Calculations with revTPSS in VASP were carried out for 10 crystals that contain silicon. The table gives the resulting formation energies. The mean atomic mass is derived from the formula alone and does not come from the calculations.

| crystal | mean atomic mass (u) | formation energy (eV/atom) |
|---|---|---|
| Mg4ZrSi2SnN8 (P1) | 29.71 | −1.0233 |
| Si5Ge (P3m1) | 35.51 | 0.0132 |
| SiGeSn2O8 (Imm2) | 38.84 | −1.9246 |
| Ti3VSi4Ge4 (Imm2) | 49.78 | −0.4362 |
| SiGe (wurtzite) | 50.36 | 0.0447 |
| TaV4Si3 (I4/mcm) | 58.62 | −0.5809 |
| Si3Ge4Sn (P-43m) | 61.69 | 0.0668 |
| Zr3Mo2Si3 (P6_3/mcm) | 68.73 | −0.8243 |
| Ru4Si3Ge (R3) | 70.15 | −0.6439 |
| Ti2Pt2SiGe (P-4m2) | 97.77 | −0.8617 |

Within this set, the formation energy shows no evident dependence on the mean atomic mass. Si3Ge4Sn shows the highest formation energy, 0.0668 eV/atom, whereas SiGeSn2O8 shows the lowest, −1.9246 eV/atom.